We used LAMMPS 22 Jul 2025 with EAM to calculate the density and volume per atom of 11 crystals that contain tantalum. The table shows the values. The column for mean atomic mass is derived from the formula alone.

| crystal | density (g/cm³) | volume per atom (Å³) | mean atomic mass (u) |
|---|---|---|---|
| TaAu3 (Fm-3m) | 17.806 | 17.995 | 193.0 |
| TaW3 (Cu3Au type) | 17.319 | 17.558 | 183.1 |
| TaW (P2_1/m) | 18.007 | 16.820 | 182.4 |
| TaW (I4_1/amd) | 18.065 | 16.765 | 182.4 |
| TaW3Mo2 (Amm2) | 15.883 | 16.106 | 154.1 |
| Ta2Cu3Ag (P3m1) | 12.358 | 14.790 | 110.1 |
| TaCo2Cu (P3m1) | 11.659 | 12.902 | 90.6 |
| TiTaCu2 (Heusler) | 10.223 | 14.452 | 89.0 |
| TaAlCo2 (Heusler) | 9.857 | 13.721 | 81.4 |
| Ta2Al5Ag (P4/mmm) | 7.442 | 16.866 | 75.6 |
| Mg7Ta (Fm-3m) | 3.332 | 21.874 | 43.9 |

The density and the mean atomic mass tend to rise together. Compare TaW (I4_1/amd) and TaAu3. The density is 18.065 g/cm³ for TaW (I4_1/amd) and 17.806 g/cm³ for TaAu3. The mean atomic mass of TaW (I4_1/amd), 182.4 u, is nevertheless lower than that of TaAu3, 193.0 u.

Density equals the mean atomic mass divided by the volume per atom. The mass is taken in u and the volume in Å³. A factor of 1.6605 then gives g/cm³. Crystals that contain tungsten (4 of them) have a mean density of 17.319 g/cm³, compared with 10.382 g/cm³ for the others.